### Calculated density, basal-plane phonon-limited resistivity at 300 K and elastic constant C12 of crystals that contain iridium

The table lists the density, basal-plane phonon-limited resistivity at 300 K and elastic constant C12 of 7 crystals that contain iridium. All values were calculated with PBEsol in the unnamed code.

```
crystal,density (g/cm³),basal-plane phonon-limited resistivity at 300 K (μΩ cm),C12 (GPa)
Ti2Al2Cu2PtIr (P-4m2),9.9,84.8,92
PdIrO2 (R-3m),11.1,14.5,146
In3Ir2 (P-3m1),12.6,14.6,121
Cu2Ir (CdI2 type),14.1,9.6,176
IrRu2 (CdI2 type),16.1,7.2,204
CuIr2 (I4/mcm),18.5,163.6,257
Pt2RhIr (P3m1),19.7,10.9,219
```

The elastic constant C12 of CuIr2 is 257 GPa, the highest in the table. The elastic constant C12 of Ti2Al2Cu2PtIr is 92 GPa, the lowest. Crystals with a higher elastic constant C12 mostly have a higher density as well. There are exceptions. Compare PdIrO2 with In3Ir2. The elastic constant C12 is higher for PdIrO2 (146 GPa) than for In3Ir2 (121 GPa). Still, the density of PdIrO2 is lower, at 11.1 g/cm³ against 12.6 g/cm³.